Below you'll find 16 films with (001) faces with their surface energy and mean nearest-neighbour distance. These are calculated values. The method was SevenNet-0, run in SevenNet 0.13.0.

```
crystal,crystal structure,film,surface energy (J/m²),mean nearest-neighbour distance (Å)
InN(001),rock salt,16.3 Å,0.249,2.295
Pd(001),Fd-3m,6.6 Å,1.544,2.607
TiC(001),rock salt,17.2 Å,1.937,2.134
MoSi(001),P2_13,7.3 Å,1.703,2.549
ZnO(001),rock salt,4.3 Å,0.557,2.137
ThB12(001),Fm-3m,7.6 Å,1.941,1.730
Co4Ni(001),Immm,6.1 Å,2.187,2.417
PtSi(001),Pnma,8.9 Å,0.820,2.440
TiCu(001),P4/nmm,17.8 Å,2.152,2.580
SnAs(001),rock salt,8.6 Å,0.207,2.799
Ta(001),bcc,8.3 Å,2.675,2.828
Cu(001),fcc,5.5 Å,1.448,2.524
NiBi2(001),C2/m,21.8 Å,0.190,2.694
WSi2(001),I4/mmm,11.7 Å,1.142,2.583
Ba2PbO4(001),I4/mmm,6.6 Å,0.529,2.386
CoIrSi2(001),P2_1,9.2 Å,0.694,2.343
```

Knowing the surface energy of a crystal here tells you little about its mean nearest-neighbour distance. The highest surface energy belongs to Ta(001), with 2.675 J/m². The lowest belongs to NiBi2(001), with 0.190 J/m².